We have now completed PBEsol calculations in VASP for 11 crystals that contain germanium, and the table below gives the resulting density, formation energy, mean nearest-neighbour distance and density of states near the Fermi level for each of them.

```
crystal      structure  density (g/cm³)  formation energy (eV/atom)  mean nearest-neighbour distance (Å)  DOS within 0.2 eV of the Fermi level (states/eV per atom)
YAuGe           P6_3mc              9.8                       -0.91                               2.7261                                                        0.3
Hf2Ti2Si3Ge         Pm              7.9                       -0.80                               2.5214                                                        0.3
SrPd2Ge2        I4/mmm              7.6                       -0.73                               2.6766                                                        0.6
ZrTaSiGe            Pm              9.3                       -0.60                               2.5858                                                        0.5
CoNi2AuGe4          Pm              9.7                       -0.24                               2.3603                                                        0.3
WSiGe           P4/mmm             11.1                       -0.21                               2.6276                                                        0.2
LiTlGe          P6_3mc              7.3                       -0.06                               2.7750                                                        0.2
Cu2GeSnP4          I-4              4.7                       -0.03                               2.2880                                                        0.5
Ti2VCo2Ge        P-6m2              7.2                        0.00                               2.4550                                                        1.3
Si7GeSn2           R3m              3.7                        0.10                               2.3963                                                        0.1
Ge7C              Amm2              5.4                        0.32                               2.2344                                                        0.1
```

On the whole, crystals with a higher density tend to have a lower formation energy, although the trend is not without exceptions. The comparison between WSiGe and Hf2Ti2Si3Ge runs the other way. Although the density of WSiGe is higher, at 11.1 g/cm³ against 7.9 g/cm³, its formation energy is higher, at -0.21 eV/atom against -0.80 eV/atom. Of all the entries, Ge7C shows the highest formation energy, namely 0.32 eV/atom, and YAuGe the lowest, namely -0.91 eV/atom.